Crystals of three elements: volumes per atom

The volumes per atom of 8 crystals of three elements were computed with PET-OMat-S+D3(BJ) in UPET. The table collects the results. Unlike the other columns, the mean atomic mass comes from the formula, not from the calculations.

| crystal | volume per atom (Å³) | mean atomic mass (u) |
|---|---|---|
| Na3LiF4 (Pm-3m) | 11.471 | 18.99 |
| Ca3MnO4 (C2/m) | 13.070 | 29.90 |
| ZrSiO4 (Amm2) | 22.664 | 30.55 |
| RbNiF3 (cubic perovskite) | 13.801 | 40.23 |
| Na4Se5S (Cm) | 23.161 | 51.89 |
| K5Sr2As3 (I4/mmm) | 34.786 | 59.55 |
| CdSnO2 (P4/nmm) | 16.018 | 65.78 |
| Hf5Se8S2 (P-3m1) | 23.731 | 105.89 |

Crystals with a larger volume per atom mostly have a higher mean atomic mass as well. Compare Na4Se5S and CdSnO2. The volume per atom is 23.161 Å³ for Na4Se5S and 16.018 Å³ for CdSnO2. The mean atomic mass of Na4Se5S, 51.89 u, is nevertheless lower than that of CdSnO2, 65.78 u. The volume per atom is largest for K5Sr2As3 and smallest for Na3LiF4.